Here are 12 crystals of space group I4_1/a. The columns show refractive index, shear modulus and lattice parameter c. These are calculated values. The method is PBEsol, and the program is VASP.

```
crystal	long-wavelength refractive index	shear modulus (GPa)	c (Å)
RbTcO4	1.66	9.47	13.094
NaIO4	1.83	16.17	11.725
BaWO4	1.89	25.27	12.526
BaTeO4	1.91	24.44	12.420
BaMoO4	1.92	25.20	12.609
CaMoO4	2.02	36.53	11.306
CaTeO4	2.02	31.43	11.295
SnSiO4	2.11	73.99	10.696
ZrSiO4	2.14	110.01	10.463
ZrGeO4	2.22	92.12	10.535
AgReO4	2.31	10.48	11.321
Li4PH	2.60	13.74	12.065
```

- ZrSiO4 has the highest shear modulus in the table, at 110.01 GPa. RbTcO4 has the lowest, at 9.47 GPa.
- The lattice parameter c tends to go against the shear modulus. Crystals whose shear modulus is higher mostly have a lattice parameter c that is smaller.
- BaWO4 and AgReO4 break this trend. BaWO4 has the higher shear modulus of the two, 25.27 GPa against 10.48 GPa. Yet its lattice parameter c is larger: 12.526 Å against 11.321 Å.
- A further exception follows. For BaMoO4, the shear modulus is 25.20 GPa. For Li4PH, it is 13.74 GPa. So BaMoO4 has the higher shear modulus. But the lattice parameter c of BaMoO4 is larger, at 12.609 Å against 12.065 Å for Li4PH.